# Crystals of space group Im-3m: calculated heat capacity at 300 K and transverse speed of sound

The table below lists the heat capacity at 300 K and transverse speed of sound of 13 crystals of space group Im-3m, calculated with PBEsol in VASP.

| crystal | isobaric heat capacity at 300 K (J/(K·mol of atoms)) | transverse speed of sound (km/s) |
|---|---|---|
| YSc3Ag4 | 25 | 2.2 |
| Sc4Cu3Ru | 25 | 2.8 |
| Nb7Au | 25 | 2.7 |
| Ti4FeRe3 | 23 | 2.9 |
| ScTi3Ru4 | 23 | 3.5 |
| Al4Ru3Os | 23 | 3.5 |
| ZnAl3Rh4 | 23 | 3.6 |
| Al4CoOs3 | 23 | 3.2 |
| Al4Ni3Os | 23 | 3.3 |
| Al3Ru4Si | 23 | 3.9 |
| Al4Rh3Ir | 23 | 3.3 |
| Ru3OsSi4 | 22 | 3.5 |
| Ti4Be3Ru | 21 | 4.1 |

On the whole, the higher the heat capacity at 300 K, the lower the transverse speed of sound. Compare Al3Ru4Si and Ru3OsSi4. The heat capacity at 300 K of Al3Ru4Si (23 J/(K·mol of atoms)) is higher than that of Ru3OsSi4 (22 J/(K·mol of atoms)), but the transverse speed of sound of Al3Ru4Si (3.9 km/s) is higher than that of Ru3OsSi4 (3.5 km/s).

The 3 crystals that contain scandium have a mean transverse speed of sound of 2.8 km/s, compared with 3.4 km/s for the rest. Of all the crystals in the table, Ti4Be3Ru has the highest transverse speed of sound (4.1 km/s) and YSc3Ag4 has the lowest transverse speed of sound (2.2 km/s).